Maximum atomic spin moments of crystals that contain nickel

The table below lists maximum atomic spin moments for 13 crystals that contain nickel, calculated with PBEsol in FLEUR. The calculations used structures previously relaxed with PBE. Unlike the other columns, mean atomic mass follows from the formula alone.

| crystal | structure | mean atomic mass (u) | max. spin moment of an atom (μB) |
|---|---|---|---|
| MnNi | CsCl type | 56.82 | 3.43 |
| NiCuIr | P3m1 | 104.82 | 0.47 |
| NiMoSi | half-Heusler | 60.91 | 0.76 |
| CrNi6Mo | P2_1/m | 62.51 | 1.19 |
| FeNiO2 | Fd-3m | 36.63 | 3.66 |
| Ni2Cu3Ir | P3m1 | 83.37 | 0.58 |
| MnFe4Co6Ni5 | Fmmm | 57.84 | 2.71 |
| NiPd | WC type | 82.56 | 0.86 |
| FeNiPt | I4mm | 103.21 | 2.96 |
| Al3CoNiIr | P3m1 | 65.13 | 0.35 |
| Fe3Co2Ni7 | Pmmm | 58.02 | 2.82 |
| FeNi3B2 | Fmm2 | 42.26 | 1.83 |
| MnFe2CoNi8 | C2/m | 57.93 | 3.09 |

The table shows a tendency for mean atomic mass to be lower where maximum atomic spin moment is larger. FeNiPt and NiMoSi run against this tendency. FeNiPt has the larger maximum atomic spin moment, 2.96 μB against 0.76 μB, yet its mean atomic mass is higher: 103.21 u against 60.91 u. The largest maximum atomic spin moment in the table belongs to FeNiO2 at 3.66 μB, the smallest to Al3CoNiIr at 0.35 μB.